Calculated values of maximum gap near the Fermi level, outward shift of the neighbours and maximum shift of a host atom follow for 9 point defects in crystals that contain germanium. Method: rev-vdW-DF2. Program: VASP.

```
crystal     crystal structure                                             defect  max. gap near the Fermi level (eV)  mean outward shift of neighbours (Å)  max. shift of a host atom (Å)
GeSnTeS                   R3m                       Te vacancy, cell of 27 atoms                               0.399                                -0.048                          0.649
GeBi2Se4                  R3m         Bi vacancy (site 2 of 2), cell of 27 atoms                               0.344                                 0.046                          0.430
GeBi2Te4                 R-3m  Ge-on-Te antisite (3-fold site), cell of 28 atoms                               0.369                                -0.250                          0.281
SiGeO4                  P-4m2         O vacancy (next to 2 Ge), cell of 23 atoms                               1.520                                -0.167                          0.171
Ge2As2Te5               P-3m1                Ge-on-As antisite, cell of 36 atoms                               0.229                                 0.033                          0.133
GeSe                      R3m                       Ge vacancy, cell of 31 atoms                               0.415                                 0.035                          0.122
Ge2TeSe                   R3m                Ge-on-Se antisite, cell of 28 atoms                               0.308                                -0.077                          0.117
ScGe2SbTe5               P3m1                Ge-on-Sb antisite, cell of 36 atoms                               0.428                                -0.055                          0.102
GeO                    P4/nmm                        O vacancy, cell of 31 atoms                               0.315                                -0.073                          0.077
```

The outward shift of the neighbours ranges from -0.250 Å for the Ge-on-Te antisite in GeBi2Te4 to 0.046 Å for the Bi vacancy in GeBi2Se4. No clear link between the outward shift of the neighbours and the maximum shift of a host atom appears in these results.